Computed band gap, effective hole mass and effective electron mass for crystals of space group Imma

The table below gives the band gap, effective hole mass and effective electron mass of 10 crystals of space group Imma. All values were obtained from PBE calculations carried out in VASP 6.6.1.

| crystal | band gap (eV) | hole mass (mₑ) | electron mass (mₑ) |
|---|---|---|---|
| ZrSnS4 | 0.3 | 0.725 | 0.21 |
| Hf2SnN4 | 1.5 | 0.570 | 0.30 |
| MgGaInO4 | 2.1 | 1.395 | 0.26 |
| Y2NbBiO7 | 2.1 | 2.475 | 0.75 |
| Y2TaBiO7 | 2.2 | 2.547 | 0.75 |
| GeSnBi2O7 | 2.6 | 1.836 | 0.63 |
| MgZnSiO4 | 3.0 | 1.163 | 0.33 |
| CsAlSO | 3.0 | 0.888 | 0.34 |
| MgAlGaO4 | 3.7 | 1.691 | 0.32 |
| BaSrCl2F2 | 5.7 | 1.495 | 0.59 |

Averaged over the 3 crystals that contain bismuth, the effective electron mass is 0.71 mₑ. For the other crystals the mean is 0.34 mₑ. Crystals with a larger effective hole mass generally have a larger effective electron mass as well. This tendency is not without exceptions. MgGaInO4 has a larger effective hole mass than CsAlSO (1.395 mₑ against 0.888 mₑ), yet its effective electron mass is smaller (0.26 mₑ against 0.34 mₑ).